We calculated the formation energy and longitudinal speed of sound of 7 crystals that contain selenium. The method was PET-MAD-S 1.6. The calculations ran in UPET.

```
crystal        structure  formation energy (eV/atom)  longitudinal speed of sound (km/s)
Ba2SeS3               P1                      -1.696                                 3.6
SnSe2              Fd-3m                      -0.416                                 3.5
Mg4Ga2Ag2Se7S         Pm                      -1.019                                 4.2
SnBi2Se4            Cmme                      -0.341                                 3.4
Si3SnSe7S             P1                      -0.503                                 3.3
ZnHg3Te3Se           R3m                      -0.318                                 2.8
Hg4Te3Se           P-4m2                      -0.218                                 2.7
```

- Hg4Te3Se has the highest formation energy, with -0.218 eV/atom. Ba2SeS3 has the lowest, with -1.696 eV/atom.
- The longitudinal speed of sound and the formation energy tend to move in opposite directions. There may be exceptions.
- Not every pair follows the trend. For SnSe2, the longitudinal speed of sound is 3.5 km/s and the formation energy is -0.416 eV/atom. For Si3SnSe7S, they are 3.3 km/s and -0.503 eV/atom. So SnSe2 has the higher longitudinal speed of sound but the higher formation energy.
- The mean formation energy is -1.073 eV/atom for the 3 crystals that contain sulfur. It is -0.323 eV/atom for the others.